**Computed effective electron mass, elastic constant C12 and minimum optical phonon frequency of crystals of space group P-43m**

The table lists effective electron mass, elastic constant C12 and minimum optical phonon frequency for 12 crystals of space group P-43m. All values were calculated with PBE in VASP 6.6.1.

```
crystal      electron mass (mₑ)  C12 (GPa)  min. optical phonon at Γ (cm⁻¹)
Ge3C5                     0.338      120.1                           219.56
Mg4TiN4                   2.803       69.4                           191.22
Mg4SnN4                   0.111       55.9                           183.86
Al4AsP3                   0.304       58.0                           120.79
Zr4Co4Sb3As               1.875       74.3                            98.32
Hf3TiO8                   2.215      148.8                            93.13
Na3CuCl4                  0.432       20.5                            56.58
NbAg3Se4                  1.223        9.4                            40.71
Na3CuBr4                  0.352       16.8                            37.30
NbAu3Se4                  0.197       15.8                            31.64
Na3CuI4                   0.308       13.0                            24.92
NaAg3Cl4                  0.377       24.8                            19.00
```

On the whole, the elastic constant C12 follows the minimum optical phonon frequency upward. The tendency does not hold for NbAg3Se4 and NaAg3Cl4. NbAg3Se4 has a higher minimum optical phonon frequency (40.71 cm⁻¹ vs. 19.00 cm⁻¹). Its elastic constant C12 is nonetheless lower (9.4 GPa vs. 24.8 GPa). A further exception is Mg4TiN4 compared with Hf3TiO8. The minimum optical phonon frequency of Mg4TiN4 is higher: 191.22 cm⁻¹ versus 93.13 cm⁻¹. Its elastic constant C12 is still lower: 69.4 GPa versus 148.8 GPa. Averaged over the 4 crystals that contain sodium, the elastic constant C12 is 18.8 GPa. The remaining crystals give 69.0 GPa. Of all entries, Hf3TiO8 has the highest elastic constant C12 (148.8 GPa). NbAg3Se4 has the lowest (9.4 GPa). Each step down the group in Na3CuCl4 20.5 GPa, Na3CuBr4 16.8 GPa, Na3CuI4 13.0 GPa brings a drop in the elastic constant C12.